### Calculated density of states near the Fermi level, net spin moment per atom and work function of films with (110) faces

In this section we turn to 11 films with (110) faces, whose density of states near the Fermi level, net spin moment per atom and work function were calculated with PBE using GPAW and are set out in the table below. Before these calculations were made, the structures had been relaxed with a different method, PBEsol.

| crystal | crystal structure | film | DOS within 0.2 eV of the Fermi level (states/eV per atom) | net moment per atom (μB) | work function (eV) |
|---|---|---|---|---|---|
| V2Ni3Pt3Si3Ge(110) | – | 7 Å, V at the surface | 0.803 | 0.201 | 4.7 |
| CoCuAg2(110) | P4mm | 3.8 Å | 0.586 | 0.433 | 4.5 |
| Ni2Pt(110) | – | 7 Å, Pt at the surface | 1.671 | 0.573 | 5.2 |
| Ni(110) | – | 7 Å, Ni at the surface | 1.669 | 0.667 | 4.5 |
| MnRh2Re(110) | – | 8 Å, Re at the surface | 1.212 | 0.695 | 5.1 |
| AlFeCo2(110) | Heusler | 4.0 Å | 0.979 | 1.195 | 4.3 |
| Co5Ir2(110) | – | 9 Å, Ir at the surface | 1.330 | 1.244 | 5.1 |
| Al2Fe3Co5(110) | – | 10 Å, Al at the surface | 0.615 | 1.408 | 4.6 |
| Co(110) | – | 9 Å, Co at the surface | 1.096 | 1.693 | 4.5 |
| Fe3Co5Pt2(110) | – | 10 Å, Pt at the surface | 0.908 | 1.726 | 5.4 |
| Fe(110) | bcc | 9.9 Å | 1.126 | 2.235 | 4.9 |

The net spin moments per atom range from 0.201 μB for V2Ni3Pt3Si3Ge(110) up to 2.235 μB for Fe(110). No clear connection between the work function and the net spin moment per atom can be made out in this table. Averaged over the 4 crystals that contain iron, the net spin moment per atom comes to 1.641 μB, compared with 0.787 μB for the remainder.